## Results for crystals that contain niobium: formation energy and mean nearest-neighbour distance

Calculations with PET-MAD-S 1.6 in UPET gave the formation energy and mean nearest-neighbour distance shown below for 13 crystals that contain niobium. The mean atomic mass is given for reference. It comes from the formula, not from the calculations.

\begin{tabular}{lrrrr}
\hline
crystal & structure & formation energy (eV/atom) & mean nearest-neighbour distance (Å) & mean atomic mass (u) \\
\hline
NbRu11 & R32 & -0.05 & 2.64 & 100.4 \\
TaNbBiAs & Cm & -0.16 & 2.67 & 139.4 \\
Ta2NbRu3 & P4/mmm & -0.33 & 2.70 & 126.3 \\
NbAlRu & Amm2 & -0.41 & 2.63 & 73.7 \\
NbPd2 & Immm & -0.44 & 2.78 & 101.9 \\
NbP2 & C2/m & -0.76 & 2.45 & 51.6 \\
Nb4As3P & C2 & -0.86 & 2.58 & 78.4 \\
NbV2CN2 & Immm & -0.98 & 2.08 & 39.1 \\
NbGaBr6 & R-3 & -1.02 & 2.60 & 80.3 \\
Nb2VN3 & C2/m & -1.16 & 2.12 & 46.5 \\
Ta4NbN5 & P-6m2 & -1.35 & 2.22 & 88.7 \\
TaNbN2 & P-62m & -1.37 & 2.22 & 75.5 \\
Hf2NbCN2 & Immm & -1.50 & 2.24 & 81.7 \\
\hline
\end{tabular}

Most crystals with a larger mean nearest-neighbour distance also show a higher formation energy. Hf2NbCN2 departs from the tendency relative to NbV2CN2: a larger mean nearest-neighbour distance (2.24 Å against 2.08 Å) with a lower formation energy (−1.50 eV/atom against −0.98 eV/atom). For the 5 crystals that contain nitrogen, the mean formation energy is −1.27 eV/atom, compared with −0.50 eV/atom for the others. The calculations do not address whether these crystals can all be made. Some have not been made.